# Table of mean nearest-neighbour distance, density of states near the Fermi level and density for crystals that contain gallium

This table holds calculated mean nearest-neighbour distance, density of states near the Fermi level and density for 10 crystals that contain gallium. I ran the calculations in VASP at the PBE level. The mean atomic mass in the table is not a calculated result. It follows from the formula. I cannot tell from these calculations whether every crystal listed here can be made. Some are known only on paper.

| crystal | structure | mean nearest-neighbour distance (Å) | DOS within 0.2 eV of the Fermi level (states/eV per atom) | mean atomic mass (u) | density (g/cm³) |
|---|---|---|---|---|---|
| LiGa2AgSi2 | P-3m1 | 2.578 | 0.21 | 51.7 | 4.80 |
| GaCu3 | Cu3Au type | 2.619 | 0.30 | 65.1 | 8.50 |
| Zn4GaInOs2 | R-3m | 2.643 | 0.52 | 103.3 | 11.22 |
| Ga2PCl | R-3m | 2.659 | 0.34 | 51.5 | 4.13 |
| HoGa3Cd2Co | P-4m2 | 2.716 | 0.82 | 94.0 | 7.99 |
| CaGa2 | P6_3/mmc | 2.790 | 0.14 | 59.8 | 4.60 |
| LiGa2Ag | Heusler | 2.794 | 0.31 | 63.6 | 6.29 |
| LaZnGa | P-6m2 | 2.846 | 0.92 | 91.3 | 6.44 |
| Zr6Ga2Pt | P-62m | 2.850 | 1.07 | 98.0 | 7.85 |
| Sc2GaPt | Heusler | 2.889 | 0.60 | 88.7 | 7.93 |

Where the mean atomic mass is higher, the density of states near the Fermi level tends to be higher too. One deviation concerns Zn4GaInOs2 and LaZnGa: with 103.3 u against 91.3 u, Zn4GaInOs2 has the higher mean atomic mass, yet its density of states near the Fermi level, 0.52 states/eV per atom, is lower than the 0.92 states/eV per atom of LaZnGa. Compared with Ga2PCl, GaCu3 is also out of line. Its mean atomic mass is higher (65.1 u against 51.5 u), whereas its density of states near the Fermi level is lower (0.30 states/eV per atom against 0.34 states/eV per atom). Of the crystals listed, Zr6Ga2Pt has the highest density of states near the Fermi level (1.07 states/eV per atom) and CaGa2 the lowest density of states near the Fermi level (0.14 states/eV per atom).